Calculated density of states near the Fermi level, mean nearest-neighbour distance and net spin moment per atom of films that contain iron

This table holds 14 films that contain iron. For each one it gives the density of states near the Fermi level, mean nearest-neighbour distance and net spin moment per atom, as calculated with LDA in VASP.

| crystal | crystal structure | film | DOS within 0.2 eV of the Fermi level (states/eV per atom) | mean nearest-neighbour distance (Å) | net moment per atom (μB) |
|---|---|---|---|---|---|
| Cr3Fe2(100) | C2/m | 5.7 Å | 1.454 | 2.24 | 0.4 |
| FeCoNi(010) | Imm2 | 5.2 Å | 1.394 | 2.39 | 1.6 |
| FeNi2Pt(110) | Pmmm | 8.3 Å | 1.214 | 2.45 | 1.1 |
| FeNi(0001) | – | 8 Å, Fe at the surface | 1.194 | 2.41 | 1.4 |
| Fe2Ni3(100) | C2/m | 7.1 Å | 1.129 | 2.37 | 1.4 |
| Fe3Ge(0001) | P6_3/mmc | 4.0 Å | 1.119 | 2.39 | 1.3 |
| Fe2CoNi(110) | P4/mmm | 6.1 Å | 1.040 | 2.35 | 1.9 |
| FeNi2Cu(001) | – | 8 Å, Fe at the surface | 1.018 | 2.36 | 0.9 |
| Fe2CoNiB2(110) | Fmm2 | 5.3 Å | 0.913 | 2.02 | 0.8 |
| FeCoRuSi(110) | F-43m | 8.0 Å | 0.892 | 2.39 | 1.0 |
| Fe3NiB2(110) | Fmm2 | 5.3 Å | 0.860 | 2.02 | 0.9 |
| AlFe2Co3(110) | – | 12 Å, Al at the surface | 0.809 | 2.35 | 1.5 |
| NaFeO2(11-20) | R-3m | 4.3 Å | 0.484 | 1.94 | 0.7 |
| Li3AlFeCoO6(010) | – | 8 Å, Fe at the surface | 0.403 | 1.89 | 0.3 |

Crystals with a higher density of states near the Fermi level mostly have a larger mean nearest-neighbour distance as well. There are exceptions. FeCoRuSi(110) and Cr3Fe2(100) are a counterexample. With 1.454 states/eV per atom against 0.892 states/eV per atom, Cr3Fe2(100) has the higher density of states near the Fermi level. But its mean nearest-neighbour distance is smaller: 2.24 Å, against 2.39 Å for FeCoRuSi(110).